## Elastic constant C12 and shear modulus of crystals of space group P4/mmm

SevenNet calculations with SevenNet-l3i5 gave the elastic constant C12 and shear modulus of the 9 crystals of space group P4/mmm set out in the table.

| crystal | C12 (GPa) | shear modulus (GPa) |
|---|---|---|
| FeCo6Pt | 152.9 | 83 |
| AlNi5As | 146.1 | 56 |
| ZrNbPb2O6 | 146.0 | 58 |
| Sr2NbAlO6 | 101.0 | 97 |
| LiNb4O5F | 99.8 | 48 |
| Mg2ZnCdSe4 | 47.5 | 30 |
| Mg2TeS | 34.1 | 31 |
| Eu2TeS | 31.8 | 24 |
| RbKBr2 | 4.2 | 6 |

The highest shear modulus in the table belongs to Sr2NbAlO6 (97 GPa), and the lowest to RbKBr2 (6 GPa). On the whole, crystals with a higher shear modulus also have a higher elastic constant C12. The tendency is not without exceptions. Sr2NbAlO6 goes against this: its shear modulus is higher than that of AlNi5As (97 GPa against 56 GPa), yet its elastic constant C12 is lower (101.0 GPa against 146.1 GPa). Mean shear modulus: 68 GPa for the 3 crystals that contain niobium, 38 GPa for all the others.